Point defects in crystals that contain magnesium: maximum atomic spin moment and gap between filled and empty levels

Below are the calculated maximum atomic spin moment and gap between filled and empty levels of 6 point defects in crystals that contain magnesium. All values were obtained with optB86b-vdW in VASP. Structural relaxation preceded these calculations and was carried out with r2SCAN.

| crystal | crystal structure | defect | max. spin moment of an atom (μB) | gap between filled and empty levels (eV) |
|---|---|---|---|---|
| MgGeP2 | I-42d | Bi-doped, cell of 40 atoms | 0.20 | 0.0 |
| La2MgGeO6 | R-3 | In-doped, cell of 40 atoms | 0.06 | 0.0 |
| Mg2HfGeO6 | R3 | Bi-doped, cell of 40 atoms | 0.16 | 0.1 |
| MgCN2 | P6_3/mmc | Au-doped, cell of 72 atoms | 0.38 | 0.2 |
| MgS | P3m1 | Mg vacancy (site 3 of 8), cell of 63 atoms | 0.35 | 0.3 |
| Mg2SiO4 | P-3m1 | Bi-doped, cell of 42 atoms | 0.25 | 0.3 |

The gap between filled and empty levels and the maximum atomic spin moment generally rise together across the table. The tendency does not hold for Bi-doped Mg2SiO4 and Au-doped MgCN2. Although Bi-doped Mg2SiO4 has the larger gap between filled and empty levels, 0.3 eV compared with 0.2 eV, its maximum atomic spin moment of 0.25 μB is smaller than the 0.38 μB of Au-doped MgCN2.